# Surface energy and mean nearest-neighbour distance for films with (100) faces that contain antimony

Listed here are 6 films with (100) faces that contain antimony with their surface energy and mean nearest-neighbour distance. All values were calculated with PET-MAD-S 1.6 in UPET.

```
crystal            crystal structure    film  surface energy (J/m²)  mean nearest-neighbour distance (Å)
In5Sb3P2(100)                   Imm2   6.6 Å                   0.55                                 2.63
Ga2InSb3(100)                  I-4m2   8.9 Å                   0.51                                 2.68
GaPt2Sb(100)                  Pmn2_1   3.8 Å                   0.82                                 2.50
Al2In3Sb3As2(100)               Imm2   6.7 Å                   0.59                                 2.63
La2Sb(100)                    I4/mmm   9.1 Å                   0.83                                 3.24
InSb(100)                      I-4m2  14.5 Å                   0.39                                 3.00
```

In this set of crystals, the mean nearest-neighbour distance does not follow the surface energy in any clear way. Although the surface energy of GaPt2Sb(100) (0.82 J/m²) is close to that of La2Sb(100) (0.83 J/m²), their mean nearest-neighbour distance differs clearly, at 2.50 Å and 3.24 Å. The surface energy ranges from 0.39 J/m² for InSb(100) to 0.83 J/m² for La2Sb(100).